The table below lists the mean nearest-neighbour distance, minimum direct gap and density of 8 crystals that contain silicon, all calculated with PBEsol+D3(BJ) in VASP 6.6.1.

```
crystal,mean nearest-neighbour distance (Å),minimum direct gap (eV),density (g/cm³)
SrAlSiH (P3m1),2.103,1.3,3.395
Si2PbC3 (Imm2),1.927,0.7,6.740
SiGe2C3 (P3m1),1.922,3.2,5.109
SiC (P6_3mc),1.875,3.0,3.272
SiGeO4 (I4_1md),1.788,3.0,5.283
Mg3ZnSi2O8 (R-3m),1.776,3.8,4.105
Si3N4 (P6_3/m),1.729,4.4,3.218
SiO2 (I-4),1.618,5.9,2.139
```

Mean nearest-neighbour distance and minimum direct gap broadly run against each other here: a larger mean nearest-neighbour distance usually comes with a smaller minimum direct gap. SiGe2C3 goes against this: its mean nearest-neighbour distance is larger than that of SiGeO4 (1.922 Å against 1.788 Å), yet its minimum direct gap is larger (3.2 eV against 3.0 eV). With a mean nearest-neighbour distance of 1.927 Å, Si2PbC3 is very near SiGe2C3 at 1.922 Å. The minimum direct gap is another matter: 0.7 eV against 3.2 eV. Mean nearest-neighbour distance runs from 1.618 Å for SiO2 up to 2.103 Å for SrAlSiH.